### Table of minimum direct gaps for crystals that contain silicon

For this table I ran VASP with revPBE on 12 crystals that contain silicon and took their minimum direct gaps from the output. The atomic positions and cells were taken from a prior PBE relaxation. I added the mean atomic mass for comparison, but it comes straight from the formula rather than from the calculations.

| crystal | structure | minimum direct gap (eV) | mean atomic mass (u) |
|---|---|---|---|
| SiGe | Pmma | 0.7 | 50.4 |
| SiC3O8 | P3m1 | 2.1 | 16.0 |
| Si3N4 | P6_3/m | 4.5 | 20.0 |
| SiGe3O8 | P3m1 | 2.9 | 31.2 |
| SnSiO4 | P2_1 | 3.1 | 35.1 |
| Zr3Si3N8 | P-6 | 2.2 | 33.6 |
| FeSi | P2_13 | 0.2 | 42.0 |
| SiSn3O8 | P3m1 | 1.8 | 42.7 |
| Si2GeN4 | P2_1/m | 3.7 | 26.4 |
| Si5Ge3 | P3m1 | 0.3 | 44.8 |
| SiCO4 | P2_1 | 6.7 | 17.3 |
| SiGeO4 | P2_1 | 4.4 | 27.5 |

Where the mean atomic mass is higher, the minimum direct gap is mostly smaller. SiGeO4 and SiC3O8 don't fit the trend. Although SiGeO4 has the higher mean atomic mass (27.5 u versus 16.0 u), its minimum direct gap is larger: 4.4 eV against 2.1 eV. SiCO4 comes out on top in minimum direct gap at 6.7 eV, while FeSi sits at the bottom with 0.2 eV.